Below you will find 7 crystals of three elements, each with its bulk modulus and mean nearest-neighbour distance. These numbers were calculated, not measured: the method is PET-OMat-S, and the program is UPET 0.3.1.

```
crystal          bulk modulus (GPa)  mean nearest-neighbour distance (Å)
W3SiC4 (P-43m)                  235                                1.944
NbTeO (Pmn2_1)                   92                                2.325
LiRuP (P-62m)                   135                                2.396
Co2PI (P-6m2)                    99                                2.418
Si2Ge3Sn (Cc)                    61                                2.458
Al6NiPt3 (P3m1)                 145                                2.505
AgAu2Pd3 (Amm2)                 142                                2.848
```

Of all the crystals in the table, AgAu2Pd3 has the largest mean nearest-neighbour distance, 2.848 Å, and W3SiC4 has the smallest, 1.944 Å. Knowing the mean nearest-neighbour distance of a crystal here does not tell you much about its bulk modulus.